Results for point defects in crystals that contain nitrogen: gap between filled and empty levels and defect formation energy

For 6 point defects in crystals that contain nitrogen, the gap between filled and empty levels and defect formation energy were calculated with PBEsol, using VASP 6.6.1, and are collected in the following table.

| crystal | crystal structure | defect | gap between filled and empty levels (eV) | defect formation energy (eV) |
|---|---|---|---|---|
| Sc3Ga2InN6 | Cm | In-on-Sc antisite (site 2 of 3), cell of 24 atoms | 1.75 | 4.70 |
| Al2GaInN4 | P-42m | In-on-Al antisite, cell of 32 atoms | 1.66 | 3.14 |
| SiGeSnN4 | Pm | Sn-on-Ge antisite (site 1 of 2), cell of 28 atoms | 1.28 | 1.50 |
| AlGaIn2N4 | Pm | In-on-Ga antisite, cell of 32 atoms | 0.84 | 1.37 |
| Al3P2N | P3m1 | Li interstitial, cell of 25 atoms | 0.00 | -0.33 |
| AlGa2N3 | P6_3mc | Li interstitial, cell of 49 atoms | 0.00 | 2.55 |

A tendency can be seen for the defect formation energy to be higher where the gap between filled and empty levels is larger. This does not hold for the In-on-Ga antisite in AlGaIn2N4 and the Li interstitial in AlGa2N3. The gap between filled and empty levels of the In-on-Ga antisite in AlGaIn2N4 is larger (0.84 eV against 0.00 eV), but its defect formation energy is lower, at 1.37 eV against 2.55 eV. The 3 crystals that contain indium have a mean gap between filled and empty levels of 1.42 eV, and the others one of 0.43 eV. The energies listed are for neutral defects, where atoms are exchanged with the pure elements.